The table lists the Young's modulus and elastic constant C33 of 12 crystals that contain arsenic, all calculated with MACE-MPA-0 in MACE 0.3.16.

```
crystal             Young's modulus (GPa)  C33 (GPa)
Ga5InAs4P2 (R3)                     82.80      137.4
HgAs2O6 (P-31m)                    106.75      152.6
Ce2AsP (R-3m)                      111.65      106.3
KMn2As2 (I4/mmm)                    52.73       52.6
Al4As3P (I-42m)                    100.91      121.8
In6AsP5 (P3m1)                      71.21      115.8
Nb2AsP (P-6m2)                     278.44      442.1
VCrAs2 (P-3m1)                     139.48      219.0
In3AsP2 (I-4m2)                     69.02       86.8
TaAs (I4_1md)                      321.11      276.5
Li5TiAs2N (P4/mmm)                  87.73      160.8
ZnBePb2As4 (I-42m)                  52.91       70.9
```

The highest Young's modulus belongs to TaAs (321.11 GPa) and the lowest to KMn2As2 (52.73 GPa). The elastic constant C33 and the Young's modulus largely go together: a higher elastic constant C33 usually comes with a higher Young's modulus. One exception is Ga5InAs4P2, which has a higher elastic constant C33 than Ce2AsP (137.4 GPa against 106.3 GPa) but a lower Young's modulus (82.80 GPa against 111.65 GPa). Calculations like these cannot confirm that every one of these crystals is obtainable, and a number of them exist only on paper.